Computed change in volume per atom and distance to the site's neighbours for a set of ruthenium-doped crystals

For 19 ruthenium-doped crystals, the change in volume per atom and distance to the site's neighbours were calculated with r2SCAN, using VASP, and are listed below.

| crystal | crystal structure | defect | change in volume (%) | mean distance to neighbours (Å) |
|---|---|---|---|---|
| Au | fcc | Ru-doped, cell of 27 atoms | -0.763 | 2.8797 |
| Nb | bcc | Ru-doped, cell of 32 atoms | -0.890 | 2.7928 |
| FeW3 | Fm-3m | Ru-doped, cell of 32 atoms | -0.637 | 2.6835 |
| PbSe | rock salt | Ru-doped, cell of 54 atoms | -1.740 | 2.6321 |
| WSi2 | I4/mmm | Ru-doped, cell of 27 atoms | 1.340 | 2.6262 |
| Re2MoSe4 | P1 | Ru-doped, cell of 28 atoms | 0.004 | 2.6123 |
| IrSb3 | Im-3 | Ru-doped, cell of 32 atoms | 0.006 | 2.6113 |
| AlNi | CsCl type | Ru-doped, cell of 32 atoms | 1.034 | 2.5198 |
| CoNiPdSi6 | P3m1 | Ru-doped, cell of 36 atoms | 1.276 | 2.4130 |
| GaCuSe2 | I-42d | Ru-doped, cell of 32 atoms | -0.435 | 2.4009 |
| Cu2ZnSnSe4 | I-4 | Ru-doped, cell of 32 atoms | -2.266 | 2.3857 |
| Si | diamond | Ru-doped, cell of 54 atoms | -0.196 | 2.3214 |
| AlGa2In2P5 | R3m | Ru-doped, cell of 30 atoms | -0.563 | 2.2905 |
| InP | zinc blende | Ru-doped, cell of 32 atoms | -1.880 | 2.2809 |
| ZnO | zinc blende | Ru-doped, cell of 32 atoms | 1.956 | 2.1147 |
| MgRh2O4 | spinel | Ru-doped, cell of 28 atoms | 0.156 | 2.0719 |
| TiNbO4 | Pmma | Ru-doped, cell of 24 atoms | -4.265 | 2.0631 |
| RhBO3 | R-3c | Ru-doped, cell of 40 atoms | 0.250 | 2.0409 |
| YVO4 | I4_1/amd | Ru-doped, cell of 36 atoms | 0.955 | 1.8116 |

In this set, the change in volume per atom does not follow the distance to the site's neighbours in any clear way. A mean change in volume per atom of 0.807 % is found for the 3 crystals that contain silicon, compared with -0.567 % for the rest.